## Calculated mean nearest-neighbour distance, band gap, density and effective hole mass of crystals that contain nitrogen

Using r2SCAN as implemented in VASP, we obtain the mean nearest-neighbour distance, band gap, density and effective hole mass of 8 crystals that contain nitrogen, shown in the table.

```
crystal    structure  mean nearest-neighbour distance (Å)  band gap (eV)  density (g/cm³)  hole mass (mₑ)
GaInN2           R3m                               1.9968          0.521              6.5            0.19
Sc2InBN4        P3m1                               1.9097          1.253              4.4            0.63
Al2GaN3       I4/mmm                               2.0199          3.256              5.3            0.73
ZrPbN2          R-3m                               2.3667          0.344              9.1            0.33
YSc4Al2N7         Cm                               2.0936          0.846              4.4            0.55
YAlInN3         Imm2                               2.1768          1.852              6.3            0.51
YAlGaN3         Imm2                               2.0844          1.984              5.7            0.48
Zn3MoN4       Pmn2_1                               1.9248          2.452              6.0            1.49
```

Crystals with a larger band gap tend to have a larger effective hole mass as well, although the trend is not strict. Compared with Sc2InBN4, YAlGaN3 has a larger band gap (1.984 eV against 1.253 eV) but a smaller effective hole mass (0.48 mₑ against 0.63 mₑ), contrary to the trend.